# Formation energy and density of states near the Fermi level in crystals that contain iridium

The formation energy and density of states near the Fermi level of 9 crystals that contain iridium were calculated with PBEsol, using GPAW, and are collected in the table. The column for mean atomic mass is derived from the formula and does not depend on the calculations.

| crystal | formation energy (eV/atom) | mean atomic mass (u) | DOS within 0.2 eV of the Fermi level (states/eV per atom) |
|---|---|---|---|
| Al4NiIr2Ru (Cmmm) | -0.8086 | 81.5 | 0.31 |
| V2NiIrSi2 (R3m) | -0.2204 | 68.2 | 0.76 |
| Ni3IrSi2Ge2 (Pm) | -0.4889 | 71.2 | 0.28 |
| TaCoIrSi2 (Cmme) | -0.4962 | 97.7 | 0.49 |
| PdIr5 (P-3m1) | 0.0326 | 177.9 | 1.01 |
| Ga3Ir4Si (Im-3m) | -0.3773 | 125.8 | 0.71 |
| PdIr (R-3m) | 0.1168 | 149.3 | 1.32 |
| NiPd2IrGe4 (Pm) | -0.4287 | 94.3 | 0.28 |
| CuIr2 (fluorite) | 0.8537 | 149.3 | 1.46 |

For the majority of entries, a higher formation energy is accompanied by a higher density of states near the Fermi level. NiPd2IrGe4 and TaCoIrSi2 depart from this tendency. NiPd2IrGe4 has the higher formation energy (-0.4287 eV/atom against -0.4962 eV/atom), yet its density of states near the Fermi level (0.28 states/eV per atom) is lower than that of TaCoIrSi2 (0.49 states/eV per atom). A mean formation energy of -0.4867 eV/atom is found for the 4 crystals that contain nickel, against 0.0259 eV/atom for the rest.